## Crystals of two elements: band gaps

For 7 crystals of two elements, the band gaps were obtained from MS-B86bl calculations carried out with VASP 6.6.1, and the results are collected in the following table. All calculations start from geometries that had been relaxed with r2SCAN+D3(BJ). The mean atomic mass is not a result of the calculations but follows directly from the chemical formula.

\begin{tabular}{lrrr}
\hline
crystal & structure & mean atomic mass (u) & band gap (eV) \\
\hline
Te2C & Cmce & 89.1 & 0.605 \\
Bi3Se4 & R-3m & 134.7 & 0.000 \\
GaS & P6\_3/mmc & 50.9 & 1.924 \\
Se2C & Cmce & 56.7 & 2.078 \\
Ga2S3 & R-3m & 47.1 & 0.459 \\
CO2 & Cmce & 14.7 & 7.371 \\
TaSe2 & R3m & 113.0 & 0.000 \\
\hline
\end{tabular}

A higher mean atomic mass is usually accompanied by a smaller band gap in this table. An exception is Se2C compared with Ga2S3. Its mean atomic mass is higher: 56.7 u versus 47.1 u. Its band gap is larger: 2.078 eV versus 0.459 eV.